### Crystals that contain gallium: formation energy and mean nearest-neighbour distance

This data set lists the formation energy and mean nearest-neighbour distance of 14 crystals that contain gallium. All values were calculated with PET-OMAD-S in UPET 0.3.1.

```
crystal	formation energy (eV/atom)	mean nearest-neighbour distance (Å)
GaSi (CsCl type)	0.311	2.7607
GaAlSb2 (R-3m)	0.031	2.8426
Al2GaSb3 (Cc)	-0.117	2.6521
AlGa3Sb4 (Cc)	-0.121	2.6468
AlGa4Sb5 (R3m)	-0.123	2.6466
Ga4SbP2N (P-4m2)	-0.175	2.2687
V2Ga (I4/mmm)	-0.197	2.5526
GaInTe2 (Pmn2_1)	-0.237	2.7060
AlGa2SbAs2 (Cm)	-0.259	2.4836
Al3GaSbAs2P (Pm)	-0.323	2.4390
Sc2Ta2AlGa3Si4 (C2)	-0.361	2.6642
Al3Ga3InN7 (Cm)	-0.867	1.9220
YScAlGaN4 (P2/m)	-1.155	2.0744
Al5GaN6 (P4/mmm)	-1.182	2.0192
```

Sorting the table by formation energy shows that the mean nearest-neighbour distance is mostly larger where the formation energy is higher, though not in every case. The trend does not hold for Ga4SbP2N and Sc2Ta2AlGa3Si4. Although Ga4SbP2N has the higher formation energy of the two (−0.175 eV/atom versus −0.361 eV/atom), its mean nearest-neighbour distance of 2.2687 Å is smaller than that of Sc2Ta2AlGa3Si4 (2.6642 Å). Of the crystals listed, Al3Ga3InN7 has the smallest mean nearest-neighbour distance (1.9220 Å) and GaAlSb2 the largest (2.8426 Å).

Calculations of this kind cannot tell whether every crystal listed here can be made. Some are known only as theoretical structures.